## Minimum optical phonon frequency and volume per atom of crystals that contain arsenic

The table below holds 10 crystals that contain arsenic. Its columns give the minimum optical phonon frequency and volume per atom. The values come from calculations with MACE-MPA-0+D3(BJ) in MACE. The column for mean atomic mass comes from the chemical formula alone.

```
crystal            mean atomic mass (u)  min. optical phonon at Γ (cm⁻¹)  volume per atom (Å³)
Sb4AsTe4Br (Cm)                   115.2                               40                 30.56
AlGa4As5 (I-4m2)                   68.0                               60                 22.84
Cu6Hg3As4S12 (R3)                  66.7                               35                 20.15
Sr2BiAsO6 (I4/m)                   55.5                              −79                 13.84
Ga6SbAs5 (P3m1)                    76.2                               33                 23.84
LaIn2AsO6 (P-3m1)                  53.9                             −277                 14.72
Ga2In2Bi3As (R3m)                 133.9                               24                 32.30
Zn2AsI (P3m1)                      83.1                               18                 27.69
Ga3SbAs2 (Imm2)                    80.1                               61                 24.63
CuBiAsCl (R3m)                     95.7                               18                 26.77
```

A higher mean atomic mass usually means a larger volume per atom in this table. The link is a tendency, not an exact one. An exception appears with Sr2BiAsO6 and LaIn2AsO6. Of the two, Sr2BiAsO6 has the higher mean atomic mass: 55.5 u versus 53.9 u. Its volume per atom, however, is smaller: 13.84 Å³ versus 14.72 Å³. Of all crystals in the table, Ga2In2Bi3As has the largest volume per atom, at 32.30 Å³. The smallest volume per atom belongs to Sr2BiAsO6, at 13.84 Å³. A phonon frequency below zero appears in this table. This sign denotes an imaginary frequency. So the structure is not stable in this form.